### Maximum atomic spin moments of crystals of three elements

Using r2SCAN in VASP 6.6.1, maximum atomic spin moments were calculated for 14 crystals of three elements, and the table gives the results. All structures come from an earlier relaxation with PBEsol, a different method. Only the formula is needed for the mean atomic mass, so this column is not a calculated result.

| crystal | structure | max. spin moment of an atom (μB) | mean atomic mass (u) |
|---|---|---|---|
| NaMnO2 | P-1 | 3.63 | 27 |
| MnNiS2 | R-3m | 4.05 | 44 |
| LaCoO3 | Imma | 1.90 | 49 |
| Fe3NiP | Pm-3m | 2.55 | 51 |
| Ti2FeCo | P4/mmm | 1.18 | 53 |
| MnCd3O4 | Pm-3m | 4.53 | 57 |
| Co2PtSi3 | P4/mmm | 0.79 | 66 |
| MnFeRh2 | P4/mmm | 3.85 | 79 |
| MnCo9Pt2 | P-3m1 | 3.40 | 81 |
| FeCo2Sn3 | Cmmm | 2.51 | 88 |
| CsTmS2 | R-3m | 1.84 | 91 |
| Ni6CuAu5 | Pmm2 | 0.67 | 117 |
| CoNi3Pt4 | P4mm | 2.08 | 127 |
| EuAg3Au2 | Cmmm | 6.57 | 145 |

No clear link between the mean atomic mass and the maximum atomic spin moment can be seen here. At the top of the range, EuAg3Au2 reaches a maximum atomic spin moment of 6.57 μB. At the bottom stands Ni6CuAu5 with 0.67 μB.